## Calculated mean nearest-neighbour distance and elastic constant C12 of crystals of three elements

This table holds calculated mean nearest-neighbour distance and elastic constant C12 for 12 crystals of three elements. The method was PET-OMAD-S, run in UPET.

```
crystal	mean nearest-neighbour distance (Å)	C12 (GPa)
InAgI2 (I4/mcm)	3.00	18
CaLiAs (P-62m)	2.81	19
Mg4GaSb (R-3m)	2.74	25
BaMgGa3 (I-4m2)	2.81	29
BaSrGa10 (P6/mmm)	2.82	34
Zn2TeS (R3m)	2.40	38
Al2AsP (F-43m)	2.40	59
TaAgP2 (R-3m)	2.58	67
MgAgP (half-Heusler)	2.62	82
TaFeSb (half-Heusler)	2.55	91
Zr3Si3P8 (P-6)	2.36	117
Hf5SiN8 (R-3m)	2.03	1729
```

Crystals with a higher elastic constant C12 mostly have a smaller mean nearest-neighbour distance. MgAgP is an exception. Its elastic constant C12 is higher than that of Zn2TeS, 82 GPa against 38 GPa. Yet its mean nearest-neighbour distance is larger, 2.62 Å against 2.40 Å. BaSrGa10 and Mg4GaSb form another exception. BaSrGa10 has the higher elastic constant C12, 34 GPa against 25 GPa. Its mean nearest-neighbour distance is nonetheless larger, 2.82 Å against 2.74 Å. For Hf5SiN8, the elastic constant C12 is 1729 GPa. No other crystal here reaches that. At the other end stands InAgI2, with 18 GPa.